Crystals of space group Fm-3m: band gaps

We calculated the band gaps of 8 crystals of space group Fm-3m. The method was WC, and the program was SIESTA 5.4.2. The geometries used here come from an earlier relaxation with PBE. The mean atomic mass is not a calculated result. It follows directly from the chemical formula.

```
crystal,mean atomic mass (u),band gap (eV)
Cs2GaCuI6,116.0,0.0
Ba2ZnMoO6,53.2,2.2
Rb2YAuCl6,67.0,2.2
Cs2YAuCl6,76.4,2.2
Na2YAuCl6,54.5,2.1
HfTiPb2O6,73.7,2.4
K2YAuCl6,57.7,2.3
BaSrTi2O6,41.7,1.7
```

No clear trend links the band gap to the mean atomic mass here. Of all crystals listed, HfTiPb2O6 has the largest band gap (2.4 eV). Cs2GaCuI6 has the smallest band gap (0.0 eV).